For 15 crystals that contain oxygen, we calculated the minimum direct gaps. The calculations used PBE and were carried out in CP2K 2026.2. A separate method, rVV10, was used to relax the structures first. The mean atomic mass needs no simulation. Each formula determines it.

| crystal | minimum direct gap (eV) | mean atomic mass (u) |
|---|---|---|
| HfPtPbO4 (I4mm) | 0.67 | 92.1 |
| LaTaPb2O6 (Pmm2) | 2.07 | 83.0 |
| ScTaPb2O6 (Pmm2) | 2.65 | 73.6 |
| BaSnO2 (Cmc2_1) | 1.31 | 72.0 |
| CdSnO2 (Cmc2_1) | 1.24 | 65.8 |
| Lu2Ge2O5 (P-3m1) | 0.87 | 63.9 |
| SrSnO2 (Cmc2_1) | 0.94 | 59.6 |
| HfCdGe2O5 (P3m1) | 0.33 | 57.4 |
| GeSnO2 (Cmc2_1) | 2.09 | 55.8 |
| ZnWO4 (C2/c) | 3.32 | 52.2 |
| HfZnGe2O5 (P3m1) | 0.36 | 52.1 |
| BiSbAs2O8 (Pm) | 3.07 | 50.7 |
| WMoO6 (Pmc2_1) | 2.32 | 47.0 |
| WMo3O12 (Pm) | 2.28 | 41.5 |
| LiCoH4O4 (P-1) | 1.16 | 13.4 |

For this set of crystals, the minimum direct gap does not track the mean atomic mass. The minimum direct gap spans a range from 0.33 eV for HfCdGe2O5 to 3.32 eV for ZnWO4.